## Calculated surface energy, ionisation energy and electron affinity of films that contain tellurium

For this part of the work we calculated the surface energy, ionisation energy and electron affinity of 11 films that contain tellurium, using PBE as implemented in GPAW, and the results are collected in the table below.

| crystal | crystal structure | film | surface energy (J/m²) | ionisation energy (eV) | electron affinity (eV) |
|---|---|---|---|---|---|
| MgCd4Te5(100) | Imm2 | 7.0 Å | 0.25 | 5.386 | 3.75 |
| ZnCdHgTe3(010) | Cm | 4.6 Å | 0.20 | 5.208 | 3.29 |
| Ge3TeSeS(010) | Cm | 10.0 Å | 0.21 | 4.980 | 4.25 |
| GaCuTeSe(010) | Cc | 12.5 Å | 0.29 | 4.930 | 4.15 |
| CdSnTeSe(11-20) | R3m | 6.5 Å | 0.13 | 4.921 | 3.57 |
| RuTeSe(100) | Pmn2_1 | 9.8 Å | 1.06 | 4.874 | 4.85 |
| PbTe(110) | rock salt | 9.3 Å | 0.21 | 4.790 | 3.85 |
| Cd2SnTe3(100) | I4/mmm | 8.8 Å | 0.19 | 4.777 | 4.67 |
| GeTe(001) | Pnma | 8.5 Å | 0.15 | 4.635 | 4.02 |
| SbAsTe2S(010) | C2/m | 6.1 Å | 0.39 | 4.530 | 4.42 |
| Ca4TeCI2(010) | C2/m | 8.3 Å | 0.42 | 3.182 | 2.26 |

No consistent trend links the electron affinity to the surface energy across these crystals. The surface energy ranges from 0.13 J/m² for CdSnTeSe(11-20) up to 1.06 J/m² for RuTeSe(100).